# Values of mean nearest-neighbour distance and Young's modulus calculated for crystals of space group Pmm2 that contain sulfur

The table lists the calculated mean nearest-neighbour distance and Young's modulus of 12 crystals of space group Pmm2 that contain sulfur. All values were obtained with PBEsol in VASP.

```
crystal     mean nearest-neighbour distance (Å)  Young's modulus (GPa)
MgZn5S6                                  2.3297                   79.9
AlGaTeS2                                 2.3413                   48.6
InCuSeS                                  2.3686                   64.6
Zn3HgSe2S2                               2.3923                   67.8
Zn4Te3S                                  2.4796                   67.0
ScAuTeS                                  2.5408                   70.0
ScAgTeS                                  2.5489                   77.9
Hg4SeS3                                  2.5625                   41.6
Cd3HgSe2S2                               2.5737                   43.7
Mg4Te2SeS                                2.5806                   37.0
Cd4Te2SeS                                2.6400                   40.0
Hg4Te3S                                  2.6904                   37.7
```

Of the crystals listed, MgZn5S6 has the highest Young's modulus (79.9 GPa) and Mg4Te2SeS the lowest Young's modulus (37.0 GPa). In general, a larger mean nearest-neighbour distance is accompanied by a lower Young's modulus. This trend is not followed by ScAgTeS and AlGaTeS2. For ScAgTeS, the mean nearest-neighbour distance is 2.5489 Å and the Young's modulus is 77.9 GPa, while for AlGaTeS2 they are 2.3413 Å and 48.6 GPa. Thus the mean nearest-neighbour distance of ScAgTeS is larger, but its Young's modulus is higher. A similar mean nearest-neighbour distance does not imply a similar Young's modulus, as the comparison of MgZn5S6 (2.3297 Å, 79.9 GPa) with AlGaTeS2 (2.3413 Å, 48.6 GPa) shows.